Here are 8 crystals of space group Immm with their volume per atom and density. These values come from PBE calculations run in VASP 6.6.1.

```
crystal  volume per atom (Å³)  density (g/cm³)
Mg2S                    29.60              1.5
SnO2                    11.38              7.3
SiO2                     9.25              3.6
ScGa5S                  27.94              3.6
Be2Tl                   16.64              7.4
Ag                      17.89             10.0
LiH2                     6.61              0.8
Hf3SiO8                 11.47              8.3
```

For these crystals, knowing the density doesn't tell you much about the volume per atom. For reference, the density follows directly from two numbers: the mean atomic mass and the volume per atom. Divide the first (in u) by the second (in Å³) and multiply by 1.6605, and you have g/cm³.